Here we have 9 crystals that contain germanium. Their volume per atom and density of states near the Fermi level were computed with PBEsol, using VASP. The mean atomic mass in the table is not a calculated result: it follows directly from the chemical formula.

| crystal | structure | volume per atom (Å³) | mean atomic mass (u) | DOS within 0.2 eV of the Fermi level (states/eV per atom) |
|---|---|---|---|---|
| TiGe | Cmcm | 15.64 | 60.25 | 0.5 |
| Si2GeSn | R3m | 23.96 | 61.88 | 0.1 |
| CaZnGeSb2 | P-6m2 | 28.03 | 84.32 | 0.3 |
| ZrTa3Si3Ge | Pm | 15.80 | 98.87 | 0.5 |
| Hf3Ge2SnC2 | Pmm2 | 20.44 | 102.93 | 0.5 |
| GaCo2Pt2Ge | P-6m2 | 13.43 | 108.40 | 1.0 |
| AuPdGe2 | Pmn2_1 | 17.26 | 112.16 | 0.4 |
| EuIrGe3 | I4mm | 19.25 | 112.41 | 1.1 |
| IrRuGe | P4/nmm | 14.70 | 121.97 | 1.4 |

- At one end of the volume per atom range we find CaZnGeSb2 with 28.03 Å³, and at the other end GaCo2Pt2Ge with 13.43 Å³.
- On the whole, a crystal with a larger volume per atom usually has a lower density of states near the Fermi level.
- The tendency does not hold for EuIrGe3 and TiGe. The volume per atom is 19.25 Å³ for EuIrGe3 and 15.64 Å³ for TiGe, while the density of states near the Fermi level is 1.1 states/eV per atom and 0.5 states/eV per atom respectively, so the density of states near the Fermi level of EuIrGe3 is higher.
- The same thing happens with Hf3Ge2SnC2 and AuPdGe2. Here Hf3Ge2SnC2 has the larger volume per atom, 20.44 Å³ against 17.26 Å³, yet its density of states near the Fermi level is higher: 0.5 states/eV per atom for Hf3Ge2SnC2 and 0.4 states/eV per atom for AuPdGe2.